This page collects calculated band gap and effective hole mass for 10 crystals of 5 elements. The calculations used SCAN as implemented in VASP. The crystal structures were relaxed beforehand with r2SCAN. Unlike the other columns, the mean atomic mass needs no calculation and follows from the formula.

| crystal | structure | band gap (eV) | mean atomic mass (u) | hole mass (mₑ) |
|---|---|---|---|---|
| Al2Ga4SbAs3P2 | Cm | 0.687 | 61.8 | 0.213 |
| NaLi2Lu3Rh3Sb3 | Imm2 | 0.344 | 103.0 | 0.218 |
| AlGaCu2Te2Se2 | C2 | 0.723 | 79.6 | 0.236 |
| AlGaInBP4 | Pm | 0.945 | 43.3 | 0.275 |
| Al2GaIn2B3P8 | Pm | 0.722 | 39.6 | 0.296 |
| AlGaCu2Se2S2 | C2 | 1.268 | 55.7 | 0.498 |
| Y2Sc4AlGaN8 | P1 | 0.957 | 35.4 | 0.530 |
| ZrHfSnPb3O9 | Pm | 3.102 | 76.9 | 0.793 |
| KBe2BBr2O3 | R32 | 5.411 | 30.6 | 1.562 |
| NaLiTaNbO6 | R3 | 3.740 | 40.0 | 2.803 |

There is a general tendency for the band gap to be larger in crystals where the effective hole mass is larger. NaLi2Lu3Rh3Sb3 goes against this tendency. Its effective hole mass is larger than that of Al2Ga4SbAs3P2 (0.218 mₑ against 0.213 mₑ), yet its band gap is smaller (0.344 eV against 0.687 eV). The mean effective hole mass is 1.719 mₑ for the 3 crystals that contain oxygen and 0.324 mₑ for all others. At the two ends of the effective hole mass range are NaLiTaNbO6, with 2.803 mₑ, and Al2Ga4SbAs3P2, with 0.213 mₑ.